Below are 16 crystals that contain tin. Their volume per atom, minimum direct gap and formation energy were calculated with rev-vdW-DF2. The program was VASP.

```
crystal	volume per atom (Å³)	minimum direct gap (eV)	formation energy (eV/atom)
HfSnO4 (P-4m2)	11.40	1.9	-2.722
SnO2 (CdI2 type)	13.61	1.7	-1.636
SrSnF4 (P4/nmm)	15.92	3.7	-3.207
VSn2SbO6 (Amm2)	16.00	1.2	-1.705
SnC (wurtzite)	16.24	0.8	0.747
TaSn2BiO6 (Pmm2)	16.57	1.7	-1.825
NbSn2SbO6 (Amm2)	16.59	1.3	-1.830
Zn2GeSn3O6 (P4mm)	16.99	1.7	-1.282
SnPbO2 (P4mm)	18.98	1.9	-1.363
W2SnSe2S4 (Cm)	20.64	0.4	-0.501
GeSn3Se4S4 (P-3m1)	23.71	0.3	-0.335
AlSnPS (P3m1)	24.39	0.7	-0.444
ZrSn3Se4S4 (P-3m1)	24.52	0.9	-0.711
Sn3Se4S2 (P3m1)	25.17	0.8	-0.387
CdSnBr4 (C2/m)	31.53	2.7	-1.041
Ca3SnBr8 (P3m1)	32.69	2.5	-1.999
```

The minimum direct gap and the formation energy tend to move in opposite directions. There may be exceptions. Compare CdSnBr4 with NbSn2SbO6. CdSnBr4 has a minimum direct gap of 2.7 eV, NbSn2SbO6 one of 1.3 eV. Still, CdSnBr4 has a higher formation energy, with −1.041 eV/atom against −1.830 eV/atom. Group the crystals by whether they contain sulfur. There are 5 that do, with a mean formation energy of −0.476 eV/atom. The others have a mean formation energy of −1.624 eV/atom.